## Computed density of states near the Fermi level and energy above the bulk in single layers

The following table gives the density of states near the Fermi level and energy above the bulk of 16 single layers. Every value in it was calculated with rev-vdW-DF2 in Quantum ESPRESSO.

| crystal | DOS within 0.2 eV of the Fermi level (states/eV per atom) | energy above the bulk (J/m²) |
|---|---|---|
| YCl | 1.64 | 0.23 |
| CuBr2 | 0.89 | 0.27 |
| CoSBr | 0.36 | 0.27 |
| HfTeSe | 0.25 | 0.32 |
| SiSnPbC | 0.25 | 0.33 |
| CoPS3 | 0.34 | 0.33 |
| TaInPI | 0.59 | 0.34 |
| ReMoSe4 | 0.42 | 0.36 |
| PdBr2 | 2.15 | 0.36 |
| AlCuPBr | 0.51 | 0.37 |
| ReWS4 | 0.49 | 0.42 |
| AlAgSb2Se5 | 0.23 | 0.42 |
| NbMoS4 | 0.56 | 0.45 |
| CuPbO2 | 0.23 | 0.49 |
| FeCoPI | 0.61 | 0.58 |
| ReSnS4 | 0.42 | 0.85 |

At one end of the range in energy above the bulk stands ReSnS4 with 0.85 J/m², at the other YCl with 0.23 J/m². Knowing the energy above the bulk of a crystal in this table tells us little about its density of states near the Fermi level. Splitting the table into the 3 crystals that contain rhenium and the rest, I find mean values of energy above the bulk of 0.54 J/m² and 0.37 J/m².